# Computed band gaps of selected crystals that contain magnesium

Using SCAN in VASP 6.6.1, I worked out the band gaps for 8 crystals that contain magnesium, and these calculated values make up the table below. All structures had first been relaxed with PBE, and these relaxed structures were then used for the calculations. The mean atomic mass is fixed by the formula, so it is not one of the calculated results.

```
crystal,band gap (eV),mean atomic mass (u)
Ba3Mg2Bi3 (P-4m2),0.00,135.9
Mg14AlCd (P-6m2),0.00,30.0
MgTiO3 (I4/mcm),2.62,24.0
MgPb2SeS2 (Immm),0.77,97.0
Mg3SbAs (Pmm2),0.77,53.9
CaMgH4 (P2_1/m),2.80,11.4
MgSiN2 (R-3m),4.85,20.1
MgBe8CdCu2 (P-4m2),0.00,28.0
```

There is a general tendency for the band gap to be smaller where the mean atomic mass is higher. MgPb2SeS2 and MgBe8CdCu2 are a case where the tendency fails, since MgPb2SeS2 has the higher mean atomic mass (97.0 u compared with 28.0 u) but a band gap that is larger (0.77 eV compared with 0.00 eV).